### Crystals of space group Cmmm, computed maximum zone-centre phonon frequency without LO shift, lattice parameter a and bulk modulus

This entry records calculated maximum zone-centre phonon frequency without LO shift, lattice parameter a and bulk modulus for 7 crystals of space group Cmmm. All values were obtained with rigid-ion Morse as implemented in LAMMPS.

```
crystal     max. phonon at Γ, no LO shift (cm⁻¹)  a (Å)  bulk modulus (GPa)
SrCaZr2O6                                    880   8.12              169.77
ZrSnO4                                       895   6.78              236.41
Si3GeO8                                     1022   6.06              295.53
BaCa2Ti3O9                                   794   5.53              171.51
Zr3GeO8                                      961   6.72              265.38
ZrTi3O8                                      918   6.49              234.14
TiSnO4                                       871   6.53              221.55
```

Crystals with a higher maximum zone-centre phonon frequency without LO shift tend to have a higher bulk modulus as well. Comparing SrCaZr2O6 with BaCa2Ti3O9 gives a counterexample. The maximum zone-centre phonon frequency without LO shift is higher for SrCaZr2O6 (880 cm⁻¹ against 794 cm⁻¹), while the bulk modulus is lower (169.77 GPa against 171.51 GPa). SrCaZr2O6 and TiSnO4 have nearly the same maximum zone-centre phonon frequency without LO shift (880 cm⁻¹ and 871 cm⁻¹) but clearly different values of the bulk modulus (169.77 GPa and 221.55 GPa). Taking the 3 crystals that contain titanium as a group gives a mean maximum zone-centre phonon frequency without LO shift of 861 cm⁻¹, compared with 940 cm⁻¹ for the rest of the table.